For 6 films that contain mercury, minimum direct gap and ionisation energy were calculated with r2SCAN, using GPAW 26.7.0. The results are collected below. All structures were taken from an earlier relaxation with PBEsol.

| crystal | crystal structure | film | minimum direct gap (eV) | ionisation energy (eV) |
|---|---|---|---|---|
| HgS(110) | zinc blende | 10.4 Å | 0.8 | 5.728 |
| TlHgSe(001) | – | 7 Å, Tl at the surface | 0.7 | 4.357 |
| CdHgTeSe(11-20) | P3m1 | 4.5 Å | 2.1 | 5.699 |
| Cd4HgTe5(100) | Imm2 | 4.6 Å | 2.2 | 5.488 |
| Cd5HgTe3Se3(010) | Cm | 6.7 Å | 1.6 | 5.531 |
| KHgSe(001) | – | 7 Å, K at the surface | 1.5 | 3.377 |

No consistent trend connects the ionisation energies to the minimum direct gaps in this set. The 3 crystals that contain cadmium have a mean minimum direct gap of 2.0 eV, the others one of 1.0 eV.